Calculated formation energy, volume per atom and density for crystals that contain sulfur

Let's look at 20 crystals that contain sulfur. We use CP2K 2026.2 with LDA to calculate their formation energy, volume per atom and density, and the table sums them up. Unlike the other columns, the mean atomic mass follows from the formula rather than from the calculations.

```
crystal     structure  formation energy (eV/atom)  volume per atom (Å³)  mean atomic mass (u)  density (g/cm³)
K5Na3S4         P-43m                       −1.14                  27.9                 32.73             1.95
VS2              R-3m                       −1.14                  16.0                 38.35             3.97
AlGa2InS6          R3                       −0.82                  18.3                 47.36             4.30
Al2Ag2SeS3         C2                       −0.80                  20.9                 55.61             4.42
Na2In3AgS6       C2/m                       −0.85                  19.6                 57.56             4.88
Al4Te2SeS          P3                       −0.56                  26.0                 59.27             3.78
CdS           WC type                       −0.38                  20.1                 72.23             5.98
MgCdHgS3         P3m1                       −0.79                  23.9                 72.25             5.03
CdSnS2         P4/mmm                       −0.53                  21.2                 73.81             5.79
GaInSeS        P6_3mc                       −0.59                  24.4                 73.89             5.02
Cd6SeS5          P3m1                       −0.64                  24.9                 76.14             5.07
Zn6Te2Se3S       P3m1                       −0.59                  23.1                 76.37             5.49
CdCoSb2S2          Pm                       −0.28                  20.0                 79.83             6.62
Sn3SeS2          P2/m                       −0.44                  24.0                 83.20             5.76
Cd6TeSeS4        P3m1                       −0.57                  26.3                 84.11             5.31
CuBiS2           R-3m                       −0.26                  18.8                 84.16             7.44
Cd5Hg2S7          R3m                       −0.56                  24.5                 84.83             5.75
In4Se3S            Cm                       −0.53                  27.4                 91.03             5.52
SnPbCS           P3m1                        0.51                  22.8                 92.50             6.73
Bi4Te3S3           Cm                       −0.27                  28.5                131.49             7.66
```

Bi4Te3S3 has the highest density in the table, 7.66 g/cm³, and K5Na3S4 has the lowest, 1.95 g/cm³. The table shows a clear tendency. Crystals whose density is higher mostly have a formation energy that is higher too. Not every pair follows it. MgCdHgS3 has a density of 5.03 g/cm³ and Al4Te2SeS one of 3.78 g/cm³, but the formation energy of MgCdHgS3 is −0.79 eV/atom, which is lower than the −0.56 eV/atom of Al4Te2SeS. Averaging the density over the 3 crystals that contain aluminium gives 4.17 g/cm³. Over the remaining crystals it gives 5.53 g/cm³. For CdCoSb2S2 we find a density of 6.62 g/cm³ and a formation energy of −0.28 eV/atom. For SnPbCS the density is about the same, 6.73 g/cm³, but the formation energy is clearly different, 0.51 eV/atom.

Keep in mind that LDA usually makes volumes slightly too small and densities slightly too large.